Crystals of three elements: bulk modulus, Debye temperature and formation energy

Here, 12 crystals of three elements are listed with their bulk modulus, Debye temperature and formation energy. Each value was computed with PBEsol in the unnamed plane-wave code.

| crystal | bulk modulus (GPa) | elastic Debye temperature (K) | formation energy (eV/atom) |
|---|---|---|---|
| NbMoSi4 (Cmmm) | 199.9 | 706.09 | -0.572 |
| Y4InN5 (R-3m) | 171.7 | 558.68 | -1.447 |
| AlMoN2 (P3m1) | 225.9 | 558.38 | -0.704 |
| Zr2GaC (P6_3/mmc) | 137.7 | 484.81 | -0.803 |
| Al2W5Mo (P-4m2) | 262.8 | 423.92 | -0.104 |
| LaCe2O3 (P-3m1) | 155.2 | 419.38 | -2.940 |
| Al3Ni2Rh (P-3m1) | 183.9 | 411.64 | -0.773 |
| Zr4As3N (Pm-3m) | 144.0 | 407.01 | -0.970 |
| CaSeO4 (Cmcm) | 58.1 | 377.41 | -1.726 |
| Na5LiC6 (Imm2) | 31.8 | 356.79 | 0.275 |
| LaScSe3 (Pnma) | 65.5 | 268.76 | -1.898 |
| InCu7O4 (C2/m) | 90.1 | 151.08 | -0.395 |

NbMoSi4 has a Debye temperature of 706.09 K. This is the highest Debye temperature in the table. InCu7O4 has the lowest Debye temperature, at 151.08 K. Most crystals with a higher bulk modulus also show a higher Debye temperature. This does not have to hold for every pair.

One exception can be seen when Al2W5Mo is compared with Y4InN5. Al2W5Mo has the higher bulk modulus, 262.8 GPa against 171.7 GPa. But its Debye temperature is lower, 423.92 K against 558.68 K. The mean Debye temperature differs between two groups. It is 562.80 K for the 3 crystals that contain molybdenum. It is 381.73 K for the others.